This table holds formation energy, band gap and volume per atom for 15 crystals of space group Pm that contain oxygen. The values come from PBE calculations run in the unnamed code.

```
crystal,formation energy (eV/atom),band gap (eV),volume per atom (Å³)
ZrHfSiGeO8,-2.6608,3.791,11.59
BaSrTi2O6,-3.1181,2.307,12.83
Si2GeSnO8,-1.9908,2.017,9.53
Ta2NbPO10,-2.4045,1.833,13.36
ScAl2InCd2O8,-2.1905,1.571,12.40
Ta2NbVO10,-2.6365,1.457,13.77
ZnPt3SO5,-0.6067,0.387,12.70
Zn3CdO4,-1.2927,0.341,13.36
Li4MnFe3As4O16,-1.4290,0.167,11.61
Cr3WO8,-1.9161,0.000,11.28
NbCr3O8,-2.0793,0.000,11.40
In2AgAu5O4,-0.1191,0.000,20.09
Cr3MoO8,-1.8729,0.000,11.18
BaHgSeO,-1.2821,0.000,25.20
MgZnCd2SO3,-1.2376,0.000,17.08
```

There is a tendency for the band gap to be smaller in crystals whose formation energy is higher. ZnPt3SO5 and Cr3WO8 go against this. The formation energy is -0.6067 eV/atom for ZnPt3SO5 and -1.9161 eV/atom for Cr3WO8, while the band gap is 0.387 eV for ZnPt3SO5 and 0.000 eV for Cr3WO8, so ZnPt3SO5 has the larger band gap despite its higher formation energy. We find a further exception in Zn3CdO4 and NbCr3O8. Here Zn3CdO4 has the higher formation energy, -1.2927 eV/atom versus -2.0793 eV/atom, while its band gap of 0.341 eV is larger than the value of 0.000 eV for NbCr3O8.